## Results for point defects in crystals that contain phosphorus: defect formation energy and gap between filled and empty levels

Calculated defect formation energy and gap between filled and empty levels for 7 point defects in crystals that contain phosphorus are tabulated here. Method: PBEsol, program: VASP.

\begin{tabular}{lrrrr}
\hline
crystal & crystal structure & defect & defect formation energy (eV) & gap between filled and empty levels (eV) \\
\hline
Al3In2P5 & R3m & Al-on-In antisite (site 1 of 2), cell of 30 atoms & -0.881 & 1.228 \\
Ga5Sb2AsP2 & Cm & As-on-Sb antisite (site 1 of 2), cell of 30 atoms & -0.463 & 0.308 \\
MnGeP2Se6 & – & Se vacancy, sheet, cell of 29 atoms & 0.625 & 0.301 \\
Ga3InP4 & P-43m & P-on-In antisite, cell of 32 atoms & 2.210 & 0.141 \\
B5As2P3 & R3m & Li interstitial, cell of 41 atoms & 1.454 & 0.000 \\
Au3PS3 & R3c & S-on-P antisite, cell of 28 atoms & 1.299 & 0.000 \\
ZnGeP2 & P-4m2 & P-on-Zn antisite, cell of 32 atoms & 2.774 & 0.000 \\
\hline
\end{tabular}

The gap between filled and empty levels tends to fall as the defect formation energy rises, with some exceptions. Not every pair follows this. For the P-on-In antisite in Ga3InP4 the defect formation energy is 2.210 eV, for the S-on-P antisite in Au3PS3 it is 1.299 eV, yet the gap between filled and empty levels of the P-on-In antisite in Ga3InP4, at 0.141 eV, is larger than the 0.000 eV of the S-on-P antisite in Au3PS3.

The defect energies assume neutral defects and atoms exchanged with the pure elements.